**Calculated mean nearest-neighbour distance, lattice parameter c and formation energy of crystals of the NiAs type**

For 8 crystals of the NiAs type, the table gives the mean nearest-neighbour distance, lattice parameter c and formation energy. These are calculated values, obtained with MACE-MPA-0 in MACE. The mean atomic mass column is derived from the formula and is not a computed property.

```
crystal  mean nearest-neighbour distance (Å)  c (Å)  formation energy (eV/atom)  mean atomic mass (u)
DyBi                                    3.19   7.59                       −0.81                185.74
TaAs                                    2.61   6.89                       −0.46                127.94
InSn                                    3.10   6.96                        0.10                116.76
HgS                                     2.80   6.66                        0.12                116.33
CrSb                                    2.77   6.11                        0.09                 86.88
GaSe                                    2.80   6.76                       −0.35                 74.35
MoS                                     2.52   7.21                       −0.13                 64.00
CrAs                                    2.55   5.84                       −0.18                 63.46
```

At 3.19 Å, DyBi tops the table in mean nearest-neighbour distance, while MoS sits at the bottom with 2.52 Å. As a rough rule in this set, the higher the mean atomic mass, the larger the mean nearest-neighbour distance, with some pairs breaking the pattern. A case that breaks the pattern is TaAs. Its mean atomic mass of 127.94 u is higher than the 74.35 u of GaSe, and yet its mean nearest-neighbour distance, at 2.61 Å, is smaller than the 2.80 Å of GaSe.